# Crystals of space group I-42m: band gaps

For 20 crystals of space group I-42m I have computed the band gaps with HSE06, using VASP 6.6.1. The results are collected in the table below. The atomic positions and cell shapes are those obtained by an earlier relaxation with PBEsol. The mean atomic mass is derived from the formula of each crystal and not from the calculations.

| crystal | mean atomic mass (u) | band gap (eV) |
|---|---|---|
| KLi2AsO4 | 24.0 | 6.14 |
| ZrHf2SnO8 | 57.9 | 5.36 |
| ZrHf2TiO8 | 52.0 | 5.04 |
| NaLaSn2O6 | 49.5 | 3.63 |
| KScTi2O6 | 27.6 | 3.50 |
| TiSn3O8 | 44.3 | 3.37 |
| HfSn3O8 | 55.2 | 3.28 |
| CsLaSn2O6 | 60.5 | 2.48 |
| B4AsP3 | 26.4 | 1.90 |
| Al4SbAs2P | 51.3 | 1.84 |
| CaCu2SnSe4 | 75.2 | 1.40 |
| NaLiGa2Te4 | 85.0 | 1.35 |
| Na2BeSnSe4 | 61.2 | 1.32 |
| ZnAg2SnS4 | 66.0 | 1.30 |
| ZrHf2TiSe8 | 94.0 | 1.03 |
| In4SbP3 | 84.2 | 0.99 |
| In4SbAsP2 | 89.7 | 0.69 |
| Ag2HgSnSe4 | 106.4 | 0.33 |
| CdCu2PbTe4 | 119.6 | 0.00 |
| Al3GaTe4 | 82.6 | 0.00 |

- The mean atomic mass hardly distinguishes ZrHf2TiO8 from Al4SbAs2P, being 52.0 u and 51.3 u respectively. Their band gap does: 5.04 eV for ZrHf2TiO8, 1.84 eV for Al4SbAs2P.
- On the whole, crystals with a higher mean atomic mass have a smaller band gap, although there are exceptions.
- Consider ZrHf2SnO8 and B4AsP3. The mean atomic mass is 57.9 u for ZrHf2SnO8 and 26.4 u for B4AsP3, so ZrHf2SnO8 has the higher mean atomic mass. Its band gap, however, is larger: 5.36 eV, as against 1.90 eV.
- I have separated the 8 crystals that contain oxygen from the rest. Their mean band gap is 4.10 eV, against 1.01 eV for the others.